Point defects in crystals that contain barium: maximum shift of a host atom, maximum gap near the Fermi level and outward shift of the neighbours

The table below collects the maximum shift of a host atom, maximum gap near the Fermi level and outward shift of the neighbours of 9 point defects in crystals that contain barium, all of them calculated with PBEsol in Quantum ESPRESSO 7.5.

```
crystal       crystal structure                                      defect  max. shift of a host atom (Å)  max. gap near the Fermi level (eV)  mean outward shift of neighbours (Å)
BaS3                    P-42_1m                Ba vacancy, cell of 31 atoms                          0.172                                 1.4                                  0.02
BaTi2PbO6                  I4mm  O vacancy (next to 1 Ti), cell of 29 atoms                          0.555                                 1.6                                  0.36
Ba3Sr5Ti8O24             P4/mmm  Sr vacancy (site 4 of 4), cell of 39 atoms                          0.087                                 1.9                                  0.08
BaSr2Ti3O9                P-3m1                Sr vacancy, cell of 29 atoms                          0.132                                 2.0                                  0.04
BaSb2O6                   P-31m                Sb vacancy, cell of 26 atoms                          0.274                                 2.2                                  0.19
Ba2SrTi3O9                 Amm2  Ti vacancy (site 1 of 2), cell of 29 atoms                          0.291                                 2.2                                  0.17
BaTiO3                      R3m                Ba vacancy, cell of 34 atoms                          0.079                                 2.3                                  0.04
BaCl2                      Pnma  Cl vacancy (3-fold site), cell of 23 atoms                          0.051                                 4.0                                  0.02
Ba3CdF8                      Pm  Ba vacancy (site 1 of 3), cell of 23 atoms                          0.365                                 5.0                                  0.22
```

Of the crystals listed, the Ba vacancy in Ba3CdF8 has the largest maximum gap near the Fermi level, 5.0 eV, and the Ba vacancy in BaS3 the smallest, at 1.4 eV. As far as this set of crystals is concerned, the maximum gap near the Fermi level gives no clear indication of the maximum shift of a host atom.